**Crystals of space group R-3m that contain bismuth, computed elastic constant C44, elastic constant C11, mean nearest-neighbour distance and formation energy**

For 12 crystals of space group R-3m that contain bismuth, the elastic constant C44, elastic constant C11, mean nearest-neighbour distance and formation energy were calculated with PET-OMat-S using UPET 0.3.1. The results are collected in the following table.

| crystal | C44 (GPa) | C11 (GPa) | mean nearest-neighbour distance (Å) | formation energy (eV/atom) |
|---|---|---|---|---|
| Ni3Bi3S8 | 22 | 90 | 2.356 | -0.1575 |
| FeNi2Bi3S8 | 28 | 89 | 2.368 | -0.1829 |
| Sc2BiP | 37 | 101 | 2.739 | -1.0598 |
| LiBiS2 | 18 | 86 | 2.767 | -0.7428 |
| Ag2Bi2SeS3 | 10 | 90 | 2.819 | -0.2253 |
| GeBi2Te2Se2 | 24 | 73 | 2.960 | -0.0481 |
| TiCdBi2 | 14 | 51 | 3.005 | 0.0845 |
| GaCd6Bi | 1 | 49 | 3.051 | 0.0799 |
| Bi2SbCl | 12 | 87 | 3.102 | -0.1253 |
| RbBiSe2 | 20 | 59 | 3.117 | -0.7749 |
| HfCdBi2 | 1 | 62 | 3.235 | 0.0167 |
| ZrCdBi2 | 1 | 57 | 3.247 | -0.0522 |

With values of 2.739 Å and 2.767 Å, Sc2BiP and LiBiS2 hardly differ in mean nearest-neighbour distance. Their elastic constant C44, however, is 37 GPa and 18 GPa respectively. In most cases, a crystal with a larger mean nearest-neighbour distance has a lower elastic constant C44. Comparing RbBiSe2 with Ag2Bi2SeS3 gives a counterexample. The mean nearest-neighbour distance is larger for RbBiSe2 (3.117 Å against 2.819 Å), while the elastic constant C44 is higher (20 GPa against 10 GPa). The 4 crystals that contain cadmium have a mean elastic constant C44 of 4 GPa, the remaining ones a mean of 21 GPa. Calculations of this kind do not establish whether all of these crystals can be made, and some of them exist only on paper.